### Results for crystals that contain hafnium: densities of states near the Fermi level

We calculated the densities of states near the Fermi level of 18 crystals that contain hafnium with RPBE as implemented in VASP 6.6.1, and the values are collected in the table. Prior to these calculations, the structures were relaxed with PBEsol. The values of mean atomic mass were taken from the formulas and were not part of the computed results.

```
crystal	structure	DOS within 0.2 eV of the Fermi level (states/eV per atom)	mean atomic mass (u)
ScHfSi	P6_3/mmc	0.963	83.84
Zr3Hf	P-6m2	0.950	113.04
K2HfPbO4	P-3m1	0.745	65.99
HfFe2	cubic Laves	0.705	96.73
HfCoNiSi2	I-4m2	0.580	70.46
Hf2TiVSi4	Pmmm	0.557	71.02
HfVS4	P-4m2	0.531	59.61
Hf2TiNbSi4	Pmmm	0.521	76.26
HfPtS4	P-4m2	0.506	83.64
Hf2Ni2Si3Ge	Pm	0.504	78.91
HfPtSi4	Amm2	0.472	80.98
HfTiN	Cmmm	0.449	80.12
Hf2SiC	Pmn2_1	0.443	99.27
HfAg2PbO4	P-3m1	0.407	83.18
HfTiN2	P-6m2	0.269	63.59
HfSi	Pnma	0.215	103.29
HfCu2P2	P-3m1	0.123	73.51
HfSnS4	P-4m2	0.087	70.91
```

No clear relation between the mean atomic mass and the density of states near the Fermi level was found in this table. With 0.963 states/eV per atom, ScHfSi showed the highest density of states near the Fermi level of all entries. At the other end, the density of states near the Fermi level of HfSnS4 was 0.087 states/eV per atom. For Hf2TiVSi4 and HfSnS4, the mean atomic mass was almost equal, 71.02 u versus 70.91 u, while the density of states near the Fermi level was 0.557 states/eV per atom for Hf2TiVSi4 and 0.087 states/eV per atom for HfSnS4.